Crystals of space group R-3m that contain oxygen compared by density, elastic constant C12, Poisson's ratio and transverse speed of sound

We calculated the density, elastic constant C12, Poisson's ratio and transverse speed of sound of 16 crystals of space group R-3m that contain oxygen with SevenNet-0 in SevenNet, and the results are listed below.

| crystal | density (g/cm³) | C12 (GPa) | Poisson's ratio | transverse speed of sound (km/s) |
|---|---|---|---|---|
| HfVO4 | 8.1 | 198 | 0.3545 | 3.2 |
| Zr2NO | 7.2 | 171 | 0.3896 | 2.6 |
| Zr3GeO8 | 6.0 | 150 | 0.3316 | 3.6 |
| Zn2AlIn3O8 | 6.0 | 111 | 0.3304 | 3.0 |
| Mg4Zn3O7 | 4.9 | 102 | 0.3019 | 3.8 |
| Mg2Sc3GaO8 | 3.8 | 101 | 0.3025 | 4.1 |
| Ba2Pt3O8 | 7.9 | 89 | 0.3999 | 1.6 |
| NaCu3O2 | 4.6 | 78 | 0.4751 | 0.9 |
| CuScO2 | 4.5 | 73 | 0.3521 | 3.1 |
| KAsO2 | 4.2 | 71 | 0.2983 | 3.2 |
| CaZr4O8 | 4.4 | 61 | 0.3026 | 2.5 |
| K2ZnS2O6 | 3.2 | 52 | 0.2998 | 2.7 |
| Cs2Ga2SO3 | 4.4 | 52 | 0.3313 | 2.2 |
| KSbO2 | 4.7 | 36 | 0.2758 | 2.5 |
| KBiO2 | 6.4 | 36 | 0.2706 | 2.2 |
| RbKSn2O3 | 4.2 | 17 | 0.2174 | 1.8 |

- A higher Poisson's ratio mostly goes with a higher elastic constant C12 here, although the trend is not strict.
- Not every crystal fits, though. NaCu3O2 has a higher Poisson's ratio than Zr3GeO8 (0.4751 against 0.3316), yet a lower elastic constant C12 (78 GPa against 150 GPa).
- CuScO2 is a further exception. Its Poisson's ratio is higher than that of Mg4Zn3O7 (0.3521 against 0.3019), yet its elastic constant C12 is lower than that of Mg4Zn3O7 (73 GPa against 102 GPa).
- The Poisson's ratio of HfVO4, 0.3545, is very close to that of CuScO2, 0.3521. Their elastic constant C12 is not: 198 GPa for HfVO4 and 73 GPa for CuScO2.
- The series KAsO2 0.2983, KSbO2 0.2758, KBiO2 0.2706 changes only one element, each time to the next one down the group, and the Poisson's ratio goes down every time.
- The 5 crystals that contain potassium have a mean Poisson's ratio of 0.2724. The others average 0.3520.